**Chromium-doped crystals and their substitution energy and change in volume per atom**

In this section I turn to 11 chromium-doped crystals. Their substitution energy and change in volume per atom, as listed below, come from calculations with r2SCAN that I carried out in the unnamed code.

| crystal | crystal structure | defect | substitution energy (eV) | change in volume (%) |
|---|---|---|---|---|
| Cu | fcc | Cr-doped, cell of 27 atoms | 0.680 | 1.344 |
| SiO2 | P4_2/mnm | Cr-doped, cell of 48 atoms | 2.729 | 1.262 |
| BiFeO3 | R3c | Cr-doped, cell of 40 atoms | -1.258 | -2.570 |
| AuSn | NiAs type | Cr-doped, cell of 32 atoms | 0.603 | -0.604 |
| Mo | bcc | Cr-doped, cell of 32 atoms | 0.608 | -0.758 |
| Ir | fcc | Cr-doped, cell of 27 atoms | -0.844 | -0.701 |
| W2C | P-31m | Cr-doped, cell of 27 atoms | 0.220 | -1.052 |
| Si | diamond | Cr-doped, cell of 54 atoms | 2.391 | 0.308 |
| Al5Mo | R-3c | Cr-doped, cell of 48 atoms | 1.242 | -0.616 |
| W | bcc | Cr-doped, cell of 32 atoms | 0.613 | -0.756 |
| IrO2 | P4_2/mnm | Cr-doped, cell of 24 atoms | -3.865 | -0.985 |

The change in volume per atom ranges from -2.570 % for Cr-doped BiFeO3 to 1.344 % for Cr-doped Cu. I find that change in volume per atom and substitution energy tend to rise together: where the change in volume per atom is larger, the substitution energy is usually higher as well. I note an exception in Cr-doped Cu and Cr-doped Si. Although Cr-doped Cu has a larger change in volume per atom (1.344 %) than Cr-doped Si (0.308 %), its substitution energy of 0.680 eV is lower than the 2.391 eV found for Cr-doped Si.